**Results for single layers: effective hole mass and minimum direct gap**

We have now completed PBE calculations in PySCF for 8 single layers, and the table below gives the resulting effective hole mass and minimum direct gap for each of them.

```
crystal      hole mass (mₑ)  minimum direct gap (eV)
PbPS3                 3.794                      2.0
SnPS3                 2.917                      1.6
BiSb3S6               1.430                      1.3
As4Se3S3              1.027                      2.1
SiPS3                 0.668                      1.7
BiSb3Te6              0.474                      0.9
InGeBiTe4             0.362                      0.7
GePb3TeSe2S           0.238                      1.1
```

On the whole, crystals with a larger effective hole mass also tend to have a larger minimum direct gap, although the trend is not without exceptions. The comparison between SnPS3 and As4Se3S3 runs the other way. Although the effective hole mass of SnPS3 is larger, at 2.917 mₑ against 1.027 mₑ, its minimum direct gap is smaller, at 1.6 eV against 2.1 eV.